# A data brief on crystals that contain phosphorus: band gap, effective electron mass and effective hole mass

The band gap, effective electron mass and effective hole mass shown for the following 13 crystals that contain phosphorus were obtained by calculation, with r2SCAN as the method and VASP as the code. Before these calculations, all structures were relaxed with PBEsol. Unlike the other columns, the mean atomic mass is taken from the formula, not calculated.

\begin{tabular}{lrrrr}
\hline
crystal & band gap (eV) & mean atomic mass (u) & electron mass (mₑ) & hole mass (mₑ) \\
\hline
AlGaSbP (R3m) & 0.65 & 62 & 0.31 & 0.2 \\
AlGa6As4P3 (R3m) & 1.35 & 60 & 0.20 & 0.2 \\
GaBP2 (P-4m2) & 0.58 & 36 & 0.25 & 0.2 \\
Ga3BP4 (R3m) & 0.98 & 43 & 0.24 & 0.2 \\
Al5In3Sb2As2P4 (Cm) & 1.02 & 62 & 0.17 & 0.2 \\
Al5Sb3AsP (R3m) & 0.74 & 61 & 0.17 & 0.2 \\
Al4As3P (R3m) & 1.73 & 45 & 0.32 & 0.3 \\
Ga3BP4 (P-43m) & 1.37 & 43 & 0.27 & 0.3 \\
Ca4SbPO (Cmcm) & 1.38 & 47 & 0.28 & 0.3 \\
Al4AsP3 (R3m) & 1.64 & 34 & 0.33 & 0.4 \\
BaCdPF (P4/nmm) & 1.44 & 75 & 0.28 & 0.5 \\
BPS4 (I-4) & 2.64 & 28 & 1.95 & 0.6 \\
HgPdP4 (Pc) & 0.46 & 72 & 0.46 & 0.8 \\
\hline
\end{tabular}

On the whole, the effective hole mass and the effective electron mass rise together: a larger effective hole mass mostly goes with a larger effective electron mass. One exception is Ga3BP4 (P-43m). Its effective hole mass of 0.3 mₑ is larger than the 0.2 mₑ of AlGaSbP, but its effective electron mass, 0.27 mₑ, is smaller than that of AlGaSbP, 0.31 mₑ.